Computed ionisation energy, energy above the bulk and electron affinity of sheets that contain zirconium

I calculated the ionisation energy, energy above the bulk and electron affinity of 13 sheets that contain zirconium with PBE+D3(BJ), using GPAW, and collected the results in the following table.

<table>
<tr><th>crystal</th><th>form</th><th>ionisation energy (eV)</th><th>energy above the bulk (J/m²)</th><th>electron affinity (eV)</th></tr>
<tr><td>ZrTiSnSe6</td><td>2 layers</td><td>5.55</td><td>0.4</td><td>5.5</td></tr>
<tr><td>ZrMo2O8</td><td>3 layers</td><td>8.82</td><td>0.5</td><td>5.7</td></tr>
<tr><td>Zr2HfSnSe8</td><td>2 layers</td><td>5.64</td><td>0.4</td><td>5.6</td></tr>
<tr><td>Zr3HfS8</td><td>2 layers</td><td>6.38</td><td>0.4</td><td>5.4</td></tr>
<tr><td>ZrGeTe4</td><td>2 layers</td><td>4.62</td><td>0.6</td><td>4.2</td></tr>
<tr><td>ZrHf4S10</td><td>single layer</td><td>6.35</td><td>0.4</td><td>5.2</td></tr>
<tr><td>ZrHf2SeS5</td><td>2 layers</td><td>6.06</td><td>0.4</td><td>5.2</td></tr>
<tr><td>ZrSe2</td><td>4 layers</td><td>5.47</td><td>0.5</td><td>5.3</td></tr>
<tr><td>ZrHf2TiS8</td><td>single layer</td><td>6.19</td><td>0.4</td><td>5.6</td></tr>
<tr><td>ZrP2H2O6</td><td>single layer</td><td>6.53</td><td>0.3</td><td>2.2</td></tr>
<tr><td>ZrSn3Se8</td><td>2 layers</td><td>5.98</td><td>0.4</td><td>5.7</td></tr>
<tr><td>ZrTi2SnS8</td><td>2 layers</td><td>6.20</td><td>0.4</td><td>5.9</td></tr>
<tr><td>Zr3Se2S4</td><td>single layer</td><td>6.06</td><td>0.4</td><td>5.3</td></tr>
</table>

At the top end, the electron affinity of ZrTi2SnS8 was 5.9 eV. At the bottom end was ZrP2H2O6, with an electron affinity of 2.2 eV. Within this set of crystals, electron affinity and ionisation energy showed no clear connection. Although the electron affinity of ZrMo2O8 (5.7 eV) was very close to that of Zr2HfSnSe8 (5.6 eV), the ionisation energy was clearly different: 8.82 eV for ZrMo2O8 and 5.64 eV for Zr2HfSnSe8.